Calculated mean nearest-neighbour distance and surface energy for films with (110) faces

Using UPET with PET-MAD-S 1.6, the mean nearest-neighbour distance and surface energy were calculated for 17 films with (110) faces, and the results are collected in the table below.

| crystal | crystal structure | film | mean nearest-neighbour distance (Å) | surface energy (J/m²) |
|---|---|---|---|---|
| TiRu(110) | CsCl type | 12.9 Å | 2.60 | 2.78 |
| SrC2(110) | I4/mmm | 14.6 Å | 1.76 | 0.41 |
| SiTe2(110) | I-42d | 11.1 Å | 2.46 | 0.44 |
| TiRu2Si(110) | Heusler | 14.7 Å | 2.53 | 2.73 |
| AlAs(110) | zinc blende | 6.1 Å | 2.43 | 0.89 |
| InCuSe2(110) | I-42d | 4.1 Å | 2.43 | 0.37 |
| LiCdAg2(110) | P4/mmm | 9.1 Å | 2.75 | 0.73 |
| LiBi(110) | P4/mmm | 7.1 Å | 3.17 | 0.45 |
| InAuSn(110) | I4mm | 7.0 Å | 2.89 | 0.43 |
| VB(110) | rock salt | 10.6 Å | 2.11 | 3.98 |
| TiTaC2(110) | P4/mmm | 4.4 Å | 2.15 | 2.00 |
| Sn4PbTe4Se(110) | I4mm | 12.8 Å | 2.92 | 0.13 |
| TiNbC2(110) | P4/mmm | 6.6 Å | 2.15 | 1.74 |
| HfCu(110) | CsCl type | 6.8 Å | 2.73 | 1.91 |
| Ta2NbRu3(110) | P4/mmm | 6.4 Å | 2.64 | 2.60 |
| CuPd(110) | CsCl type | 14.7 Å | 2.57 | 1.65 |
| Li2GaPd(110) | F-43m | 10.6 Å | 2.54 | 0.95 |

The highest surface energy is found for VB(110) and the lowest for Sn4PbTe4Se(110), with values of 3.98 J/m² and 0.13 J/m². For this set of crystals, the surface energy does not follow the mean nearest-neighbour distance in any obvious way. VB(110) and TiTaC2(110) have nearly the same mean nearest-neighbour distance (2.11 Å and 2.15 Å), but their surface energy is clearly different, 3.98 J/m² for VB(110) and 2.00 J/m² for TiTaC2(110). The mean surface energy is 2.70 J/m² for the 3 crystals that contain ruthenium and 1.15 J/m² for the others.